## Crystals of space group P3m1 and their calculated density and lattice parameter a

For this part of the work we calculated the density and lattice parameter a of 7 crystals of space group P3m1, using PBE+D4 as implemented in CP2K 2026.2, and the results are collected in the table below. No calculation stands behind the mean atomic mass, which we obtained from the formula of each crystal.

```
crystal,density (g/cm³),mean atomic mass (u),a (Å)
ZnCdTe2,5.7,108,4.46
AlIn2Sb2N,5.5,86,4.15
AlIn2Sb2As,5.1,96,4.44
Ga4As3P,5.0,67,3.96
AlIn2Sb2P,4.9,89,4.39
Ga3As2P,4.9,65,3.96
GaIn2P3,4.5,65,4.07
```

Along AlIn2Sb2N 4.15 Å, AlIn2Sb2P 4.39 Å, AlIn2Sb2As 4.44 Å, where only one element is replaced by the next one down its group, each step brings a rise in the lattice parameter a. The table suggests that a larger lattice parameter a goes, more often than not, with a higher mean atomic mass. The comparison between GaIn2P3 and Ga4As3P runs the other way. Although the lattice parameter a of GaIn2P3 is larger, at 4.07 Å against 3.96 Å, its mean atomic mass is lower, at 65 u against 67 u. If we group together the 3 crystals that contain gallium, their mean lattice parameter a comes to 4.00 Å, while the other crystals average 4.36 Å.